# Table of band gaps for crystals that contain oxygen

For 11 crystals that contain oxygen, the band gaps were calculated with r2SCAN using the unnamed plane-wave code, and the results are given below. The crystal structures were relaxed beforehand with a different method, PBEsol. The mean atomic mass is not a calculated result but follows from the formula.

```
crystal,mean atomic mass (u),band gap (eV)
Hf2SnO6 (Immm),63.52,2.590
La2AlBiO6 (P4/mmm),60.98,0.000
Zr3HfO8 (R-3m),48.35,3.968
WGeO5 (Amm2),48.07,0.000
La2AlFeO6 (Fm-3m),45.66,1.108
Y2O3 (P-3m1),45.16,4.725
Y2O3 (R-3c),45.16,5.080
CrSbO3 (P4mm),44.35,0.000
Sc4In2O9 (Cm),36.90,3.457
TiO2 (P2_1/c),26.62,2.657
Mg14MnCuO16 (P4/mmm),22.34,0.000
```

In mean atomic mass, Y2O3 (R-3c) and CrSbO3 are close, at 45.16 u and 44.35 u, yet in band gap they are well apart, at 5.080 eV and 0.000 eV. Across the table, knowing the mean atomic mass of a crystal says little about its band gap.